## A look at band gaps in crystals of space group Cm that contain tellurium

Calculations with AM05, run in VASP 6.6.1, supplied the band gaps of the 12 crystals of space group Cm that contain tellurium collected in the table below. Before these calculations, the crystal structures had been relaxed with a different method, PBEsol. One column stands apart: the mean atomic mass is read off the formula, not obtained from the calculations.

| crystal | band gap (eV) | mean atomic mass (u) |
|---|---|---|
| CdPbTe2 | 0.96 | 143.70 |
| Pb4TeS3 | 0.86 | 131.57 |
| MgZnHgTe3 | 0.68 | 112.18 |
| Sn2TeSe | 0.00 | 111.00 |
| GeSn2Te3Se | 0.00 | 110.26 |
| ScNbSi2Te8 | 0.00 | 101.24 |
| GeSn2TeSe3 | 0.00 | 96.37 |
| Ge3Te2S | 0.43 | 84.19 |
| Cd4TeS3 | 0.48 | 84.18 |
| Ge5Te3S2 | 0.42 | 81.01 |
| Ge2TeS | 0.40 | 76.23 |
| Zn4TeS3 | 0.96 | 60.66 |

No consistent relation between the band gap and the mean atomic mass emerges from these values. A mean band gap of 0.00 eV for the 3 crystals that contain selenium stands against 0.58 eV for all the others.